**Crystals of three elements: band gaps**

The band gaps of 7 crystals of three elements were obtained from r2SCAN+rVV10 calculations run in VASP, and the results are tabulated here. The geometries used here came from an earlier relaxation with PBE+D3(BJ). The column of mean atomic mass was derived from the formulas alone.

| crystal | structure | mean atomic mass (u) | band gap (eV) |
|---|---|---|---|
| TaBiF8 | Cmmm | 54.19 | 3.43 |
| InB5N6 | Amm2 | 21.08 | 0.93 |
| WMoS4 | P-6m2 | 68.01 | 0.90 |
| WMoO4 | P-3m1 | 57.30 | 0.53 |
| PtSn2Te6 | P-3m1 | 133.12 | 0.00 |
| Ge2Se3S | P3m1 | 69.04 | 0.00 |
| Pt2Se3S | P3m1 | 109.86 | 0.00 |

Where the mean atomic mass was higher, the band gap was usually smaller. The tendency did not hold for TaBiF8 and InB5N6. TaBiF8 had a mean atomic mass of 54.19 u and a band gap of 3.43 eV, while InB5N6 had 21.08 u and 0.93 eV, so the higher mean atomic mass came with the larger band gap.